Survey of defect formation energy and outward shift of the neighbours in hafnium vacancies

For this screening we calculated the defect formation energy and outward shift of the neighbours of 7 hafnium vacancies using MACE-MPA-0 as implemented in MACE, and the results are collected in the table.

| crystal | crystal structure | defect | defect formation energy (eV) | mean outward shift of neighbours (Å) |
|---|---|---|---|---|
| ZrHf3Si4Se2S2 | I4mm | Hf vacancy (next to 4 S, 1 Se and 4 Si), cell of 47 atoms | 3.76 | 0.00 |
| ZrHfC2 | P4/mmm | Hf vacancy, cell of 31 atoms | 8.18 | 0.11 |
| ZrHfN2 | P4/mmm | Hf vacancy, +1% biaxial strain in the (001) plane, cell of 31 atoms | 2.33 | 0.07 |
| HfTiC2 | R-3m | Hf vacancy, cell of 27 atoms | 7.51 | 0.10 |
| Zr3Hf3CN5 | Cm | Hf vacancy (site 1 of 3), cell of 35 atoms | 4.32 | 0.13 |
| ZrHf3C2N2 | Pmm2 | Hf vacancy (site 3 of 3), cell of 31 atoms | 4.77 | 0.10 |
| Hf3TaSi8 | C222 | Hf vacancy (next to 2 Hf, 10 Si and 2 Ta), cell of 23 atoms | 3.42 | -0.06 |

- As a rule, though not without exceptions, a crystal with a higher defect formation energy in this table also has a larger outward shift of the neighbours.
- An exception to this trend shows up with the Hf vacancy in HfTiC2 and the Hf vacancy in Zr3Hf3CN5. Although the Hf vacancy in HfTiC2 has the higher defect formation energy of the two (7.51 eV against 4.32 eV), its outward shift of the neighbours is smaller, at 0.10 Å against 0.13 Å.
- For the 4 entries that contain carbon, the mean outward shift of the neighbours comes to 0.11 Å, while the remaining crystals average 0.00 Å.
- At the top of the range, the outward shift of the neighbours of the Hf vacancy in Zr3Hf3CN5 is largest, at 0.13 Å. At the bottom sits the Hf vacancy in Hf3TaSi8, with -0.06 Å.

The energies below are for neutral defects, taking the pure elements as the source and sink of atoms.